This table gives calculated density of states near the Fermi level and work function for 18 films with (100) faces. The calculations used PBE and were run in CP2K. Structural relaxation preceded the calculations and was carried out with PBEsol.

\begin{tabular}{lrrrr}
\hline
crystal & crystal structure & film & DOS within 0.2 eV of the Fermi level (states/eV per atom) & work function (eV) \\
\hline
NbW(100) & Cmmm & 6.4 Å & 1.806 & 3.798 \\
HfCo2Si2(100) & I4/mmm & 5.5 Å & 1.056 & 4.501 \\
LuOs2Si2(100) & I4/mmm & 4.1 Å & 0.969 & 4.489 \\
ZrCo2Si2(100) & I4/mmm & 3.7 Å & 0.901 & 4.627 \\
MnFeNi3(100) & – & 7 Å, Mn at the surface & 0.859 & 4.225 \\
HfNi2Si2(100) & I4/mmm & 7.4 Å & 0.812 & 4.771 \\
TiSi(100) & Cmmm & 14.5 Å & 0.657 & 3.846 \\
Ti2GaSeS2(100) & C2 & 7.1 Å & 0.646 & 3.833 \\
MoAs2(100) & C2/m & 7.9 Å & 0.642 & 4.546 \\
CaMnSi(100) & P4/nmm & 5.8 Å & 0.634 & 3.186 \\
ZrTiSi3Ge(100) & C2 & 6.5 Å & 0.595 & 4.125 \\
MoGe2(100) & Pnma & 9.5 Å & 0.568 & 4.833 \\
NbSiAs(100) & – & 10 Å, As at the surface & 0.401 & 4.526 \\
Na2LiTe3(100) & Cmcm & 21.1 Å & 0.376 & 3.717 \\
VO2(100) & – & 9 Å, O at the surface & 0.372 & 5.795 \\
CuAu(100) & Pmmn & 4.2 Å & 0.350 & 4.855 \\
Hf4TiC5(100) & C2/m & 18.6 Å & 0.289 & 3.746 \\
NbWO4(100) & P-42\_1m & 7.4 Å & 0.148 & 4.781 \\
\hline
\end{tabular}

No clear relation between the density of states near the Fermi level and the work function is apparent in this table.